Computed values for sheets that contain selenium: band gap, electron affinity and ionisation energy

The table lists the band gap, electron affinity and ionisation energy of 17 sheets that contain selenium. The values were calculated with PBE in Quantum ESPRESSO 7.5. The geometries come from an earlier relaxation with PBEsol.

| crystal | band gap (eV) | electron affinity (eV) | ionisation energy (eV) |
|---|---|---|---|
| Sn3Se2S2O2 | 1.643 | 4.617 | 6.26 |
| GeSnSe4 | 0.260 | 5.452 | 5.71 |
| WMoTeSe3 | 1.429 | 3.556 | 4.98 |
| MoSe2 | 1.585 | 3.723 | 5.31 |
| HfSeS | 0.742 | 5.000 | 5.74 |
| MoTeSe | 1.211 | 3.749 | 4.96 |
| PdPtSe2S2 | 1.258 | 4.022 | 5.28 |
| Hf2Se3S | 0.555 | 5.019 | 5.57 |
| IrMoSe4 | 0.282 | 4.305 | 4.59 |
| WMoTe2Se2 | 1.315 | 3.528 | 4.84 |
| Hf3SeS5 | 1.075 | 5.058 | 6.13 |
| P2Se3 | 1.759 | 3.611 | 5.37 |
| Sn2SeS | 1.004 | 3.260 | 4.26 |
| HgPSe2S | 1.456 | 4.318 | 5.77 |
| HgBiSe2S | 0.713 | 4.463 | 5.18 |
| PtSnSe2S2 | 1.262 | 4.667 | 5.93 |
| PtSe2 | 1.428 | 4.254 | 5.68 |

The electron affinity ranges from 3.260 eV for Sn2SeS to 5.452 eV for GeSnSe4. The table shows a tendency. The higher the ionisation energy, the larger the electron affinity, in most cases. Sn3Se2S2O2 goes against this tendency when set beside GeSnSe4. Its ionisation energy is higher (6.26 eV against 5.71 eV). Its electron affinity is smaller (4.617 eV against 5.452 eV).